Here you will find 14 point defects in crystals that contain molybdenum with their substitution energy, distance to the site's neighbours and change in volume per atom, each value calculated using PET-OMat-S+D3(BJ) as implemented in UPET.

| crystal | crystal structure | defect | substitution energy (eV) | mean distance to neighbours (Å) | change in volume (%) |
|---|---|---|---|---|---|
| Rb2AgMoCl6 | Fm-3m | Se-doped, cell of 30 atoms | 2.05 | 2.485 | 0.4 |
| MoTeSe | P-6m2 | As-doped, cell of 24 atoms | 1.01 | 2.574 | −0.7 |
| W2Mo2Se5S3 | P3m1 | Sc-doped, cell of 36 atoms | −0.66 | 2.602 | 0.8 |
| WMoSe3S | Cm | Sb-doped, cell of 24 atoms | 2.14 | 2.747 | 1.9 |
| WMoSe4 | P-6m2 | Re-doped, cell of 24 atoms | 1.28 | 2.519 | −0.1 |
| MoSeS | Pm | Sb-doped, cell of 24 atoms | 1.48 | 2.748 | 0.9 |
| WMo3S8 | Pmm2 | Cr-doped, cell of 24 atoms | 0.71 | 2.318 | −1.5 |
| Mo4TeSe4S3 | Cm | Sb-doped, cell of 24 atoms | 1.56 | 2.741 | 1.1 |
| WMoTeSe3 | P3m1 | P-doped, cell of 24 atoms | 0.05 | 2.448 | −1.7 |
| Mo4TeSe3S4 | P3m1 | In-doped, cell of 36 atoms | 3.53 | 2.782 | 1.5 |
| W3MoSe8 | Pmm2 | P-doped, cell of 24 atoms | 0.87 | 2.447 | −0.9 |
| WMo3Se6S2 | Cm | Cr-doped, cell of 24 atoms | 0.70 | 2.403 | −0.9 |
| W3MoSe2S6 | Pm | P-doped, cell of 24 atoms | 1.43 | 2.447 | −0.8 |
| MoS2 | P6_3/mmc | W-doped, +0.75% biaxial strain in the (0001) plane, cell of 24 atoms | 0.18 | 2.404 | 0.1 |

The change in volume per atom mostly follows the substitution energy. Crystals whose substitution energy is higher generally show a larger change in volume per atom. A case that breaks the pattern is P-doped W3MoSe8. Its substitution energy of 0.87 eV is higher than the −0.66 eV of Sc-doped W2Mo2Se5S3, and yet its change in volume per atom, at −0.9 %, is smaller than the 0.8 % of Sc-doped W2Mo2Se5S3. Defect energies are given for neutral defects, with atoms exchanged with the pure elements.